Table of mean nearest-neighbour distance and band gap for crystals of space group C2/m

The table lists the mean nearest-neighbour distance and band gap of 14 crystals of space group C2/m, which we calculate with r2SCAN+D3(BJ) in VASP 6.6.1. Unlike the other columns, the mean atomic mass follows directly from the formula.

\begin{tabular}{lrrr}
\hline
crystal & mean atomic mass (u) & mean nearest-neighbour distance (Å) & band gap (eV) \\
\hline
GeSnO3 & 47.87 & 1.9264 & 0.8 \\
Sb2AsS2 & 76.51 & 2.4625 & 0.3 \\
Sb2Se5 & 91.20 & 2.6267 & 1.3 \\
Zr2HfTaSe8 & 97.80 & 2.6473 & 0.0 \\
TeBr & 103.75 & 2.7449 & 1.0 \\
Ga4In2Se9 & 81.28 & 2.5596 & 0.0 \\
TaMoS4 & 67.52 & 2.4219 & 0.0 \\
Sb4Te3S3 & 96.60 & 2.7561 & 0.0 \\
In2Te3 & 122.49 & 2.9284 & 0.0 \\
PtSn2S6 & 69.43 & 2.4632 & 1.5 \\
ZrMo2O8 & 37.37 & 1.7901 & 3.3 \\
BiSe2 & 122.31 & 2.6060 & 1.0 \\
InS & 73.44 & 2.5471 & 1.5 \\
GaTe & 98.66 & 2.5399 & 1.3 \\
\hline
\end{tabular}

As a tendency, the table pairs a larger mean nearest-neighbour distance with a higher mean atomic mass. Sb4Te3S3 and BiSe2 go against this tendency. The mean nearest-neighbour distance of Sb4Te3S3 is larger (2.7561 Å against 2.6060 Å), yet its mean atomic mass is lower (96.60 u against 122.31 u). ZrMo2O8 gives the smallest mean nearest-neighbour distance we find in this table, 1.7901 Å, while In2Te3 gives the largest mean nearest-neighbour distance, 2.9284 Å.